### Calculated formation energies of crystals that contain rubidium

We calculated the formation energies of 17 crystals that contain rubidium with PBE in VASP and give the results in the table. The column for mean atomic mass is taken from the formula alone.

| crystal | structure | mean atomic mass (u) | formation energy (eV/atom) |
|---|---|---|---|
| RbBaFe4As4 | Cmmm | 75 | -0.399 |
| CsRb2Ga9 | I-4m2 | 78 | -0.160 |
| Rb3NaH4 | Pmmm | 35 | -0.118 |
| RbF | CsCl type | 52 | -2.566 |
| Cs4RbBr2Cl3 | P4/mmm | 88 | -1.889 |
| Rb4VS4 | P-43m | 58 | -1.045 |
| RbNa3O2 | P6/mmm | 31 | -0.907 |
| Rb3CoSi4 | Pmmn | 53 | 0.059 |
| Rb4SnS4 | P-43m | 65 | -0.947 |
| Rb3Cr2AgO8 | P-3m1 | 43 | -1.809 |
| Rb3PBr6 | Fm-3m | 77 | -1.204 |
| Rb8Se3S | Pm-3m | 79 | -1.051 |
| RbK5NiBi5 | Pmmn | 115 | -0.283 |
| RbLaZr2O6 | Amm2 | 50 | -3.200 |
| Rb4In2Ni7 | R-3m | 76 | 0.419 |
| RbInSe | Cmcm | 93 | -0.494 |
| Rb2PdCl4 | P4/mmm | 60 | -1.423 |

There is no clear connection here between the mean atomic mass and the formation energy.